For 7 crystals of space group P-6m2 that contain nitrogen I calculated the mean nearest-neighbour distances with vdW-DF-C09, running the calculations in SIESTA 5.4.2. The results are in the table that follows. The column for mean atomic mass needs no calculation. It follows from the formula of each crystal.

| crystal | mean nearest-neighbour distance (Å) | mean atomic mass (u) |
|---|---|---|
| Ta5MoN6 | 2.210 | 90.40 |
| TiNbN2 | 2.170 | 42.20 |
| TiMoN2 | 2.144 | 42.96 |
| B2SbN | 1.945 | 39.35 |
| B2AsN | 1.769 | 27.64 |
| AlBN2 | 1.671 | 16.45 |
| BN | 1.458 | 12.41 |

Of all the crystals here, Ta5MoN6 has the largest mean nearest-neighbour distance (2.210 Å), while BN has the smallest (1.458 Å). On the whole, the mean atomic mass is higher where the mean nearest-neighbour distance is larger, though not in every case. TiNbN2 and TiMoN2 go against this: with 2.170 Å against 2.144 Å, TiNbN2 has the larger mean nearest-neighbour distance, while its mean atomic mass (42.20 u) is lower than that of TiMoN2 (42.96 u).